# Crystals that contain zinc, bulk modulus and elastic constant C11 from calculation

We report calculated bulk modulus and elastic constant C11 for 11 crystals that contain zinc. Calculations used PET-MAD-S 1.6 in UPET.

```
crystal      structure  bulk modulus (GPa)  C11 (GPa)
CsZnBi          P4/nmm               15.33       34.5
Ba3ZnP2S        P4/mmm               37.64       66.8
ZnTe          wurtzite               46.91       81.4
ZnHgTeSe          P3m1               47.10       72.3
ZnTe       zinc blende               47.19       67.9
Zn3Te2Se         I-4m2               50.29       90.5
MgZnCd2S4         P3m1               61.61       86.7
Zn2TeSe           R-3m               68.07      112.2
Zn5SeS4            R3m               71.93      124.2
Zr2Zn           I4/mmm               91.64      123.1
ZnAu         CsCl type              100.46      105.9
```

The elastic constant C11 of Zn5SeS4, 124.2 GPa, is the maximum of the set. The minimum, 34.5 GPa, belongs to CsZnBi. A higher elastic constant C11 is mostly accompanied by a higher bulk modulus. Compared with ZnTe (zinc blende), ZnTe (wurtzite) has a higher elastic constant C11 (81.4 GPa against 67.9 GPa), while its bulk modulus is lower (46.91 GPa against 47.19 GPa).